### Crystals of space group I-4m2 that contain nitrogen: minimum optical phonon frequency, density and maximum zone-centre phonon frequency without LO shift

This table reports calculated minimum optical phonon frequency, density and maximum zone-centre phonon frequency without LO shift for 10 crystals of space group I-4m2 that contain nitrogen. The calculations were made with PBEsol in the unnamed plane-wave code.

| crystal | min. optical phonon at Γ (cm⁻¹) | density (g/cm³) | max. phonon at Γ, no LO shift (cm⁻¹) |
|---|---|---|---|
| Al2In3N5 | 86 | 5.9 | 684 |
| YAl2InN4 | -266 | 5.9 | 667 |
| TiAlN | 145 | 4.2 | 665 |
| Ga2InN3 | 121 | 6.5 | 643 |
| YGa2InN4 | -247 | 7.1 | 642 |
| TiTa2NbN4 | -142 | 11.4 | 630 |
| GaIn2N3 | 102 | 6.7 | 608 |
| ZrHfW2N4 | -195 | 13.4 | 592 |
| Hf2NbMoN4 | -163 | 11.6 | 579 |
| Zr2TiMoN4 | -76 | 7.4 | 576 |

Among these crystals, the density reaches its maximum of 13.4 g/cm³ for ZrHfW2N4 and its minimum of 4.2 g/cm³ for TiAlN. The table shows a general trend of lower densities in crystals with higher maximum zone-centre phonon frequencies without LO shift.

Compared with Zr2TiMoN4, ZrHfW2N4 has a higher maximum zone-centre phonon frequency without LO shift, 592 cm⁻¹ against 576 cm⁻¹. Its density, however, is higher: 13.4 g/cm³ for ZrHfW2N4 and 7.4 g/cm³ for Zr2TiMoN4. Hf2NbMoN4 and Zr2TiMoN4 have nearly the same maximum zone-centre phonon frequency without LO shift (579 cm⁻¹ and 576 cm⁻¹), yet their densities differ clearly: 11.6 g/cm³ against 7.4 g/cm³.

As is customary, imaginary phonon frequencies appear in this table with a negative sign. A structure that has one is not stable in its present form.